**Density, maximum zone-centre phonon frequency without LO shift and formation energy across crystals that contain mercury**

The table lists the density, maximum zone-centre phonon frequency without LO shift and formation energy of 10 crystals that contain mercury, calculated with PET-OMAD-S in UPET 0.3.1. Unlike the other columns, the mean atomic mass follows directly from the formula.

| crystal | structure | mean atomic mass (u) | density (g/cm³) | max. phonon at Γ, no LO shift (cm⁻¹) | formation energy (eV/atom) |
|---|---|---|---|---|---|
| TlHg | CsCl type | 202.5 | 12.7 | 60.0 | −0.016 |
| ZnHg2PbTe4 | R3m | 148.0 | 7.0 | 168.3 | −0.171 |
| CaHgGeSb2 | P-6m2 | 111.4 | 6.3 | 230.5 | −0.206 |
| CdHg2Se3 | Cm | 125.1 | 7.3 | 187.4 | −0.319 |
| SrHg2As2 | P-3m1 | 127.7 | 8.4 | 147.6 | −0.450 |
| Cd3HgSe4 | P3m1 | 106.7 | 6.3 | 190.8 | −0.473 |
| ZnHgS2 | R3m | 82.5 | 6.2 | 322.6 | −0.475 |
| MgHgSnSe2S2 | C2 | 80.8 | 5.0 | 336.4 | −0.556 |
| Sr3Ca3Au2Hg2 | Amm2 | 117.8 | 6.5 | 164.2 | −0.557 |
| BaSrHgBi2 | P3m1 | 168.7 | 7.8 | 120.0 | −0.703 |

In most pairs of crystals, the one with the higher maximum zone-centre phonon frequency without LO shift has the lower density. CdHg2Se3 breaks the pattern relative to Sr3Ca3Au2Hg2. Its maximum zone-centre phonon frequency without LO shift is higher (187.4 cm⁻¹ against 164.2 cm⁻¹), and still its density is higher (7.3 g/cm³ against 6.5 g/cm³). The maximum zone-centre phonon frequency without LO shift peaks at 336.4 cm⁻¹ for MgHgSnSe2S2 and bottoms out at 60.0 cm⁻¹ for TlHg.